The table below covers 15 crystals of four elements. The density and volume per atom in it were calculated with PBE, using GPAW 26.7.0. You get the mean atomic mass straight from the formula, so it isn't a calculated result.

```
crystal     structure  mean atomic mass (u)  density (g/cm³)  volume per atom (Å³)
V2CuAuSe4       P-6m2                    85            7.232                  19.5
MgSnSeS          Pmm2                    64            4.329                  24.4
Na2InBr2Cl       P3m1                    59            3.377                  29.2
MgCdHg2Se4       Pmm2                   107            6.016                  29.5
SrSnBi2O6         R32                    72            6.931                  17.3
Hf3TiAl2C2      P-3m1                    83            8.513                  16.1
ZnHg8Te6S3       P31m                   141            7.187                  32.5
TaMoCN           Pmm2                    76           11.723                  10.7
Y3ZnTlAs4       P-43m                    93            4.725                  32.7
ZrTi2NbO8        Imm2                    34            4.858                  11.6
CuAgPtSn        F-43m                   121           11.983                  16.8
CsYZnTe3         Cmcm                   112            4.955                  37.4
TaNbMo2P4        Amm2                    74            8.021                  15.3
Si4GeSnN8         R3m                    30            5.131                   9.6
NbVMo2O10        P4mm                    35            4.002                  14.7
```

The volume per atom spans from 9.6 Å³ for Si4GeSnN8 up to 37.4 Å³ for CsYZnTe3. There's a tendency here. Where the volume per atom is larger, the mean atomic mass is usually higher as well. If you compare Na2InBr2Cl with Hf3TiAl2C2, it goes against the trend. Na2InBr2Cl has the larger volume per atom (29.2 Å³ against 16.1 Å³), and still its mean atomic mass (59 u) is lower than that of Hf3TiAl2C2 (83 u). For ZnHg8Te6S3 and Y3ZnTlAs4 the volume per atom hardly differs (32.5 Å³ and 32.7 Å³), while the mean atomic mass clearly does (141 u and 93 u). For the volume per atom, the 3 crystals that contain zinc give a mean of 34.2 Å³, and all the others a mean of 17.9 Å³.